## Work function and surface energy computed for films that contain copper

Calculated work function and surface energy of 13 films that contain copper (PBEsol, Quantum ESPRESSO 7.5).

| crystal | crystal structure | film | work function (eV) | surface energy (J/m²) |
|---|---|---|---|---|
| CoCu(11-20) | WC type | 7.4 Å | 4.52 | 2.33 |
| NiCu(100) | C2/m | 4.0 Å | 5.12 | 1.96 |
| ZrCuSiAs(100) | P4/nmm | 5.5 Å | 4.62 | 1.91 |
| Mg3Cu5(010) | Amm2 | 17.9 Å | 4.29 | 1.49 |
| Al3CuRu(110) | I4mm | 6.6 Å | 4.63 | 1.44 |
| CuP2(001) | P2_1/c | 10.3 Å | 5.26 | 1.34 |
| Al3Cu(010) | R-3m | 8.4 Å | 4.03 | 1.14 |
| MgCu3(11-20) | R-3m | 6.8 Å | 3.89 | 1.13 |
| La2CuO4(100) | I4/mmm | 7.9 Å | 4.60 | 1.08 |
| MgCuSn(110) | half-Heusler | 8.7 Å | 4.32 | 1.05 |
| Al3CuAg(11-20) | P3m1 | 4.2 Å | 4.45 | 0.99 |
| CuF2(010) | P2_1/c | 11.6 Å | 7.19 | 0.51 |
| CuSe(110) | zinc blende | 9.6 Å | 5.65 | 0.46 |

The surface energy does not follow the work function in any clear way here. For ZrCuSiAs(100) the work function is 4.62 eV and the surface energy 1.91 J/m², for La2CuO4(100) they are 4.60 eV and 1.08 J/m². Similar work function, clearly different surface energy.